**Calculated distance to the site's neighbours and substitution energy for molybdenum-doped crystals**

Here are 18 molybdenum-doped crystals. For each one we give the distance to the site's neighbours and substitution energy, calculated with PBEsol in the unnamed plane-wave code.

\begin{tabular}{lrrrr}
\hline
crystal & crystal structure & defect & mean distance to neighbours (Å) & substitution energy (eV) \\
\hline
WB4 & Immm & Mo-doped, +1.5\% biaxial strain in the (001) plane, cell of 30 atoms & 2.2900 & -0.26 \\
Ta2Si & I4/mcm & Mo-doped, cell of 24 atoms & 2.9907 & 0.41 \\
V7Co & Im-3m & Mo-doped, cell of 32 atoms & 2.5455 & -0.24 \\
InP & zinc blende & Mo-doped, cell of 32 atoms & 2.3405 & 2.01 \\
TaNb5N6 & Cm & Mo-doped, cell of 36 atoms & 2.1709 & 1.82 \\
TiCr2 & cubic Laves & Mo-doped, cell of 24 atoms & 2.4659 & 0.34 \\
V3Pd & Pm-3n & Mo-doped, cell of 32 atoms & 2.7799 & 0.33 \\
Bi2SeO2 & I4/mmm & Mo-doped, cell of 25 atoms & 2.0319 & 1.31 \\
InCuSe2 & I-42d & Mo-doped, cell of 32 atoms & 2.4340 & 2.40 \\
ReW6 & C2/m & Mo-doped, cell of 28 atoms & 2.7181 & -0.30 \\
TaP & I4\_1md & Mo-doped, cell of 36 atoms & 2.4879 & 0.62 \\
KNbO3 & Amm2 & Mo-doped, cell of 30 atoms & 1.9440 & 2.67 \\
Ta3CN2 & R32 & Mo-doped, cell of 24 atoms & 2.2139 & 0.51 \\
ZrHfTi2N4 & Pmmm & Mo-doped, cell of 32 atoms & 2.1871 & 2.81 \\
W2Si3Ge & Cmmm & Mo-doped, cell of 24 atoms & 2.6114 & -0.48 \\
Ti2N & I4\_1/amd & Mo-doped, cell of 30 atoms & 2.0892 & 1.33 \\
W4Si5Ge3 & Cm & Mo-doped, cell of 36 atoms & 2.6544 & -0.58 \\
Ca2Nb2O7 & Fd-3m & Mo-doped, cell of 44 atoms & 1.9390 & 3.18 \\
\hline
\end{tabular}

Crystals with a higher substitution energy tend to have a smaller distance to the site's neighbours. Take Mo-doped Ta2Si and Mo-doped WB4. The substitution energy of Mo-doped Ta2Si is higher, 0.41 eV against -0.26 eV. But its distance to the site's neighbours is larger, 2.9907 Å against 2.2900 Å.

The highest substitution energy belongs to Mo-doped Ca2Nb2O7 (3.18 eV). The lowest substitution energy belongs to Mo-doped W4Si5Ge3 (-0.58 eV). The 3 crystals that contain niobium have a mean substitution energy of 2.56 eV. For the others the mean is 0.68 eV. We treat the defects as neutral. Atoms added or removed are exchanged with the pure elements, and the energies are given on that basis.